Results: effective electron mass, effective hole mass and density of crystals of two elements

For 8 crystals of two elements, we calculated the effective electron mass, effective hole mass and density with PBEsol in CP2K, and the results are collected below.

```
crystal	electron mass (mₑ)	hole mass (mₑ)	density (g/cm³)
BaO2 (I4/mmm)	0.536	3.22	5.6
BaO (rock salt)	0.433	0.98	5.9
KH (rock salt)	0.533	1.16	1.5
LiC (Immm)	0.564	1.81	1.4
HfO2 (Pca2_1)	1.871	1.78	10.7
CdTe (wurtzite)	0.051	0.15	5.7
InP (zinc blende)	0.038	0.10	4.7
LiO (P6_3/mmc)	0.867	2.60	2.3
```

There is no clear trend linking the density to the effective hole mass in this set. HfO2 has the highest density in the table, at 10.7 g/cm³, while LiC has the lowest density, at 1.4 g/cm³. Averaged over the 4 entries that contain oxygen, the density comes to 6.1 g/cm³, against 3.3 g/cm³ for the remaining crystals.